The table below lists the bulk modulus and density of 17 crystals that contain tungsten, all calculated with PET-OMat-S in UPET.

```
crystal            bulk modulus (GPa)  density (g/cm³)
Hf2W3N5 (P-6m2)                305.60             14.9
Nb2W2C3 (I4/mmm)               285.52             11.5
HfWO4 (P4/mmm)                 250.11             10.9
Ti2Ru3W (P4/mmm)               235.51             11.0
Nb3Co6NiW3 (Cm)                224.00             12.0
Co4WMo (F-43m)                 214.42             11.9
CrWSi4 (Cmmm)                  206.94              7.5
CoW3Si8 (Immm)                 199.84              8.6
VWSi2Ge2 (Amm2)                165.86              8.5
Ti3Al2W3 (R32)                 164.36              9.8
Ti4Ni2WMoSi8 (Cm)              156.86              5.9
TiAl12WMo2 (P-1)               131.74              5.1
Zn5CdW2N8 (P1)                 130.91              7.3
NbAl6W (P4/mmm)                130.68              5.8
Hf2WGeO8 (P2)                  128.97              7.2
Ba2MnWO6 (Fm-3m)               119.66              7.0
WMoO6 (P2_1)                    63.34              5.5
```

In most cases, the crystal with the higher bulk modulus also has the higher density. The tendency does not hold for TiAl12WMo2 and Ba2MnWO6. The bulk modulus of TiAl12WMo2 is higher, 131.74 GPa against 119.66 GPa, but its density, 5.1 g/cm³, is lower than that of Ba2MnWO6, 7.0 g/cm³. A second exception is HfWO4 compared with Co4WMo: the bulk modulus of HfWO4 is higher (250.11 GPa against 214.42 GPa), yet its density is lower (10.9 g/cm³ against 11.9 g/cm³). Of the crystals in the table, Hf2W3N5 has the highest bulk modulus, 305.60 GPa, and WMoO6 has the lowest, 63.34 GPa.